I have now computed elastic constant C11, Young's modulus and volume per atom for 12 crystals of space group R3m with MACE-MPA-0, running MACE, and the results are collected in the following table.

| crystal | C11 (GPa) | Young's modulus (GPa) | volume per atom (Å³) |
|---|---|---|---|
| WGeC2 | 284 | 182.72 | 12.437 |
| Al2Ga2AsN3 | 207 | 143.57 | 13.417 |
| V2MnCoSb2 | 205 | 109.10 | 16.484 |
| ScAlSb2O6 | 198 | 98.24 | 13.601 |
| Zn3Cu2O5 | 186 | 72.03 | 12.149 |
| Al8As4P3N | 138 | 90.51 | 20.334 |
| Li4CdRh2Pb | 106 | 52.55 | 16.274 |
| AlIn4As3P2 | 104 | 66.14 | 27.037 |
| Ga7SbAs3N3 | 90 | 63.09 | 18.730 |
| ZnSnTeC | 79 | 40.54 | 21.573 |
| MgCd4S5 | 73 | 40.56 | 25.650 |
| GeSnTeS | 67 | 38.32 | 27.429 |

I see a general tendency for a higher elastic constant C11 to go with a smaller volume per atom. I note an exception in Al2Ga2AsN3 compared with Zn3Cu2O5: its elastic constant C11 is higher (207 GPa versus 186 GPa), while its volume per atom is larger (13.417 Å³ versus 12.149 Å³). The elastic constant C11 of Li4CdRh2Pb, 106 GPa, is close to that of AlIn4As3P2, 104 GPa. The volume per atom is not, since I get 16.274 Å³ and 27.037 Å³.